For 7 crystals of space group P-4m2 that contain sulfur, the band gap, formation energy and lattice parameter a were calculated with LDA, using CP2K, and the results are collected in the table. The column of mean atomic mass comes from the formula, not from the calculations.

| crystal | band gap (eV) | formation energy (eV/atom) | mean atomic mass (u) | a (Å) |
|---|---|---|---|---|
| Zn6SeS5 | 1.820 | -0.8964 | 53 | 3.789 |
| CuInS2 | 0.000 | -0.6260 | 61 | 3.869 |
| Zn6Te3SeS2 | 0.881 | -0.5861 | 77 | 4.053 |
| In2CuAgS4 | 0.000 | -0.5653 | 66 | 3.918 |
| SiGeS4 | 1.081 | -0.5644 | 38 | 3.374 |
| InAgS2 | 0.000 | -0.5086 | 72 | 3.986 |
| HgSnS2 | 0.000 | -0.1594 | 96 | 4.262 |

In the lattice parameter a column, the top value is found for HgSnS2 and the bottom value for SiGeS4, 4.262 Å and 3.374 Å respectively. The ranking by mean atomic mass and the ranking by lattice parameter a agree completely. Band gaps calculated with LDA are usually smaller than measured ones.